We calculated the density of states near the Fermi level, maximum zone-centre phonon frequency without LO shift, minimum optical phonon frequency and volume per atom of 6 crystals that contain nitrogen with r2SCAN, using the unnamed code. The results are given in the table.

| crystal | structure | DOS within 0.2 eV of the Fermi level (states/eV per atom) | max. phonon at Γ, no LO shift (cm⁻¹) | min. optical phonon at Γ (cm⁻¹) | volume per atom (Å³) |
|---|---|---|---|---|---|
| TiTaCN | P3m1 | 0.25 | 740 | 203.0 | 10.38 |
| Nb4CN3 | P4/mmm | 0.44 | 602 | -110.5 | 10.86 |
| TaCrN | P4/nmm | 0.35 | 588 | 111.0 | 11.02 |
| Mg2Ni3N | R-3m | 0.50 | 432 | -304.5 | 11.47 |
| ZrHf2CN2 | P-3m1 | 0.27 | 619 | 117.0 | 12.06 |
| ZrIn3N4 | Pm-3m | 0.27 | 473 | 122.8 | 12.84 |

TiTaCN has the highest minimum optical phonon frequency, at 203.0 cm⁻¹, and Mg2Ni3N the lowest, at -304.5 cm⁻¹. Crystals with a higher minimum optical phonon frequency mostly have a lower density of states near the Fermi level. The table lists imaginary frequencies as negative numbers. Where one appears, the structure is unstable as given.